### Computed elastic constant C33 and Poisson's ratio, crystals that contain aluminium

The table lists the elastic constant C33 and Poisson's ratio of 8 crystals that contain aluminium, calculated with PBE+D3(BJ) in Quantum ESPRESSO 7.5. Mean atomic mass is derived from the formula, not from the calculations.

```
crystal	mean atomic mass (u)	C33 (GPa)	Poisson's ratio
AlGaSeS (P3m1)	51.9	38.73	0.248
Al4SeS3 (P3m1)	35.4	38.70	0.251
Al2TeSe (R3m)	65.1	33.36	0.236
AlGaO3 (R3m)	28.9	71.13	0.309
AlBPN (R3m)	20.7	407.25	0.216
AlBAsN (P-6m2)	31.7	36.93	0.260
AlBSbN (P-6m2)	43.4	38.26	0.300
AlN (wurtzite)	20.5	360.43	0.248
```

The extremes of elastic constant C33 are 407.25 GPa for AlBPN and 33.36 GPa for Al2TeSe. Crystals with a higher mean atomic mass mostly have a lower elastic constant C33. The tendency does not hold for AlGaSeS and AlBAsN. Although AlGaSeS has the higher mean atomic mass, 51.9 u against 31.7 u, its elastic constant C33 of 38.73 GPa is higher than the 36.93 GPa of AlBAsN. Averaged over the 4 crystals that contain nitrogen, the elastic constant C33 is 210.72 GPa. Over the remaining crystals it is 45.48 GPa.